For 6 crystals of space group P-6m2, maximum zone-centre phonon frequency without LO shift and Poisson's ratio were calculated with Quantum ESPRESSO at the rev-vdW-DF2 level, and the results are collected below. Mean atomic masses were taken from the formulas, not from the calculations.

```
crystal     mean atomic mass (u)  max. phonon at Γ, no LO shift (cm⁻¹)  Poisson's ratio
GaN                        41.87                                 712.3           0.2894
BN                         12.41                                1348.0           0.2224
WMo3Te6Se2                116.27                                 310.4           0.2069
WMoTe4                    131.70                                 283.5           0.1924
AlN                        20.49                                 844.8           0.2991
TaWTe4                    145.86                                 228.9           0.2134
```

In this set, mean atomic mass and maximum zone-centre phonon frequency without LO shift put the crystals in reverse order to each other, with no exception. For maximum zone-centre phonon frequency without LO shift, the range runs from 228.9 cm⁻¹ for TaWTe4 up to 1348.0 cm⁻¹ for BN.

The 3 crystals that contain tellurium have a mean maximum zone-centre phonon frequency without LO shift of 274.3 cm⁻¹, and the others one of 968.4 cm⁻¹. For BN 1348.0 cm⁻¹, AlN 844.8 cm⁻¹, GaN 712.3 cm⁻¹, the maximum zone-centre phonon frequency without LO shift decreases steadily as one element moves down its group.